### Sulfur interstitials, with defect formation energy and maximum shift of a host atom

Each of the 13 sulfur interstitials in this table has its defect formation energy and maximum shift of a host atom given, calculated with PET-MAD-S 1.6 in UPET.

| crystal | crystal structure | defect | defect formation energy (eV) | max. shift of a host atom (Å) |
|---|---|---|---|---|
| ZnCd2Se2S | I-4m2 | S interstitial, cell of 31 atoms | 1.269 | 1.19 |
| PbSnS2 | R-3m | S interstitial, cell of 29 atoms | 1.069 | 0.96 |
| ZnCd6S7 | Cm | S interstitial, cell of 29 atoms | 1.424 | 1.09 |
| PbS | rock salt | S interstitial, cell of 33 atoms | 3.147 | 0.98 |
| ZnS | P6_3mc | S interstitial, cell of 37 atoms | 4.374 | 0.99 |
| Sn4SeS7 | R3m | S interstitial, cell of 25 atoms | 1.509 | 1.15 |
| Mg8TeSe3S4 | P3m1 | S interstitial, cell of 49 atoms | 0.985 | 1.11 |
| NbSF2 | P4/mmm | S interstitial, cell of 33 atoms | −1.167 | 0.71 |
| GaInS3 | R32 | S interstitial, cell of 31 atoms | 1.475 | 0.80 |
| CdZnS2 | P6_3mc | S interstitial, cell of 33 atoms | 1.488 | 1.17 |
| Hg2SeS | P3m1 | S interstitial, cell of 37 atoms | 0.880 | 1.14 |
| TiS | NiAs type | S interstitial, cell of 37 atoms | 2.439 | 1.05 |
| Ni3S4 | Fd-3m | S interstitial, cell of 29 atoms | 3.160 | 0.87 |

The defect formation energy and the maximum shift of a host atom vary here without any clear connection. The defect formation energy ranges from −1.167 eV for the S interstitial in NbSF2 up to 4.374 eV for the S interstitial in ZnS. The S interstitial in GaInS3 and the S interstitial in CdZnS2 have nearly the same defect formation energy, 1.475 eV and 1.488 eV, but clearly different maximum shifts of a host atom: 0.80 Å against 1.17 Å. Neutral defects only, with atoms exchanged with the pure elements.